Here 14 crystals of space group P2 are listed with minimum direct gaps. These values were calculated in GPAW 26.7.0 with r2SCAN. Unlike the other columns, the mean atomic mass follows directly from the formula.

| crystal | minimum direct gap (eV) | mean atomic mass (u) |
|---|---|---|
| Pb6TeSe3S2 | 0.665 | 139 |
| ZnCd5SeS5 | 1.507 | 72 |
| Zn6TeSe3S2 | 1.005 | 68 |
| Hf2WGeO8 | 1.175 | 62 |
| LuScTa2O8 | 4.612 | 59 |
| HfSn3O8 | 3.138 | 55 |
| HfSiO4 | 5.247 | 45 |
| HfSiGeO6 | 5.229 | 42 |
| Sc2TaNbO8 | 4.172 | 41 |
| ZrHfSi2O8 | 4.649 | 38 |
| HfTi3O8 | 3.160 | 38 |
| ZrSiGeO6 | 5.302 | 32 |
| ZrSiO4 | 5.253 | 31 |
| TiSiGeO6 | 4.848 | 27 |

At 5.302 eV, ZrSiGeO6 has the largest minimum direct gap in the table. At the other end stands Pb6TeSe3S2, with 0.665 eV. Where the minimum direct gap is larger, the mean atomic mass is usually lower. Compare HfSiO4 with HfTi3O8. The minimum direct gap of HfSiO4 is larger: 5.247 eV against 3.160 eV. The mean atomic mass of HfSiO4 is higher: 45 u against 38 u. Crystals that contain sulfur number 3. Their minimum direct gap averages 1.059 eV. The rest average 4.253 eV. In the series TiSiGeO6 4.848 eV, ZrSiGeO6 5.302 eV, HfSiGeO6 5.229 eV, one element moves down a group. The minimum direct gap follows no steady direction.